### Table of minimum optical phonon frequency and transverse speed of sound for crystals that contain carbon

For 15 crystals that contain carbon, the table gives the minimum optical phonon frequency and transverse speed of sound as calculated with PBEsol in the unnamed code.

```
crystal             min. optical phonon at Γ (cm⁻¹)  transverse speed of sound (km/s)
HfTiPC (P4/mmm)                                 -62                              3.89
Y6Al2C (Fm-3m)                                   46                              3.17
In4C3 (R-3m)                                     63                              2.82
GeSn2C (P-4m2)                                   69                              2.48
Ti3Mo3C2N4 (P-3m1)                               81                              4.75
Ta2Nb2CN3 (P3m1)                                103                              4.28
Nb2W2CN3 (P3m1)                                 106                              4.49
TaNbC2 (R-3m)                                   107                              4.43
ZrTiC2 (P-3m1)                                  112                              5.34
TaNbV2C4 (P4/mmm)                               124                              4.97
TiTaNb2C4 (P2/m)                                132                              4.94
SiC3O8 (C2)                                     134                              5.42
Nb2Cr2CN (P4mm)                                 151                              4.65
V2WCN2 (P3m1)                                   188                              5.20
TiCrCN (P4/mmm)                                 227                              5.47
```

At the top of the range for transverse speed of sound stands TiCrCN with 5.47 km/s. At the bottom stands GeSn2C with 2.48 km/s. As a rule, where the minimum optical phonon frequency is higher, the transverse speed of sound is higher too.

Compare Nb2Cr2CN with ZrTiC2: Nb2Cr2CN has the higher minimum optical phonon frequency, 151 cm⁻¹ against 112 cm⁻¹, while its transverse speed of sound of 4.65 km/s is lower than the 5.34 km/s of ZrTiC2. We see the same break for GeSn2C compared with HfTiPC. The minimum optical phonon frequency of GeSn2C is higher, at 69 cm⁻¹ against -62 cm⁻¹ for HfTiPC, while its transverse speed of sound is lower, at 2.48 km/s against 3.89 km/s.

We list imaginary phonon frequencies as negative numbers here. Any negative entry shows that the structure is unstable in this form. The calculations do not establish that each crystal can be made, and a few of them exist only on paper.